Formation energy and density of states near the Fermi level of crystals of space group Pmm2

The table covers 11 crystals of space group Pmm2. Each row gives the formation energy and density of states near the Fermi level as calculated with PBE in Quantum ESPRESSO.

| crystal | formation energy (eV/atom) | DOS within 0.2 eV of the Fermi level (states/eV per atom) |
|---|---|---|
| Be3BiP | 0.2028 | 0.16 |
| InCuSO | -0.6511 | 0.20 |
| Zn3Pt3SnSb | -0.2215 | 0.30 |
| TaNb3Bi4 | 0.3739 | 0.30 |
| Cd3Pt3SnSb | -0.1708 | 0.31 |
| Sn2TeN | 0.3868 | 0.38 |
| NbMoN2 | -0.7629 | 0.40 |
| Ag3Pd3Sn2 | -0.2396 | 0.40 |
| Zr3HfSi4 | -0.5404 | 0.42 |
| TaNbPtRu5 | -0.3009 | 0.96 |
| Mn2CoNi | 0.0604 | 1.33 |

Sorting by formation energy does not put the density of states near the Fermi level in any recognizable order. Of all entries, Sn2TeN has the highest formation energy (0.3868 eV/atom), while the formation energy of NbMoN2 is lowest (-0.7629 eV/atom).